## Young's moduli calculated for crystals that contain vanadium

Using SevenNet 0.13.0, the Young's moduli were calculated at the SevenNet-0 level for 9 crystals that contain vanadium, and the values are summarised in the following table. Unlike the other columns, the mean atomic mass is obtained from the formula rather than from the calculations.

\begin{tabular}{lrr}
\hline
crystal & Young's modulus (GPa) & mean atomic mass (u) \\
\hline
VCrB2 (Cm) & 273.71 & 31.14 \\
Ti2TaVO8 (P1) & 201.43 & 37.97 \\
TiVMoN3 (P3m1) & 185.56 & 39.46 \\
CaV2PbO6 (P4/mmm) & 128.20 & 44.52 \\
ZrHfVO6 (P3m1) & 215.92 & 46.29 \\
ZrV3 (Fm-3m) & 41.24 & 61.01 \\
TaVN2 (P-6m2) & 256.78 & 64.98 \\
TaVSi2Ge2 (C2) & 154.29 & 72.22 \\
Ta2VC3 (Immm) & 291.42 & 74.81 \\
\hline
\end{tabular}

The highest Young's modulus in the table is that of Ta2VC3 (291.42 GPa), and the lowest is that of ZrV3 (41.24 GPa). We find no evident correlation between the Young's modulus and the mean atomic mass across these crystals.